**Calculated Young's modulus, elastic constant C33 and volume per atom for crystals of space group R-3**

For 9 crystals of space group R-3, Young's modulus, elastic constant C33 and volume per atom were calculated with PET-OMat-S using UPET. The results are tabulated below.

```
crystal   Young's modulus (GPa)  C33 (GPa)  volume per atom (Å³)
ScAlBr6                   47.00       61.9                 28.19
Li3SbSe3                  41.55       42.5                 23.42
Mn3RuSe8                 282.46      278.7                 16.80
TaW6                     317.44      422.5                 16.41
Al10CoMo                 153.81      230.2                 15.12
La2VMnO6                  56.63      214.0                 12.78
KAlC2O6                   93.36       58.9                 11.87
Li3CoF6                   57.79       73.2                 10.25
MnCoC2O6                 129.72      123.7                 10.21
```

The highest Young's modulus is found for TaW6 and the lowest Young's modulus for Li3SbSe3, at 317.44 GPa and 41.55 GPa. Crystals with a higher elastic constant C33 mostly have a higher Young's modulus. Against this tendency, La2VMnO6 has a higher elastic constant C33 than KAlC2O6 (214.0 GPa against 58.9 GPa) and still a lower Young's modulus (56.63 GPa against 93.36 GPa). Not all of these crystals are necessarily possible to make. Calculations like these do not decide this, and some exist only on paper.